FLEUR calculations with LDA (VWN) give the Fermi velocities of the 10 crystals with the rock-salt structure listed here. All crystal structures had been relaxed with PBE prior to these calculations. The mean atomic mass requires no calculation beyond the formula.

| crystal | mean atomic mass (u) | mean Fermi velocity (×10⁵ m/s) |
|---|---|---|
| NdTe | 136 | 0.322 |
| NdSe | 112 | 0.445 |
| NdS | 88 | 0.483 |
| NdO | 80 | 0.650 |
| CdSe | 96 | 4.341 |
| CuO | 40 | 4.609 |
| YSi | 58 | 5.325 |
| TiC | 30 | 5.506 |
| YS | 60 | 8.608 |
| ZrN | 53 | 10.108 |

Extremes of Fermi velocity: ZrN at 10.108 ×10⁵ m/s and NdTe at 0.322 ×10⁵ m/s. A higher mean atomic mass tends to go with a lower Fermi velocity.

Compared with CuO, YS has a higher mean atomic mass, 60 u against 40 u, but a higher Fermi velocity, 8.608 ×10⁵ m/s against 4.609 ×10⁵ m/s. Down the group, the Fermi velocity falls at each step: NdO 0.650 ×10⁵ m/s, NdS 0.483 ×10⁵ m/s, NdSe 0.445 ×10⁵ m/s, NdTe 0.322 ×10⁵ m/s.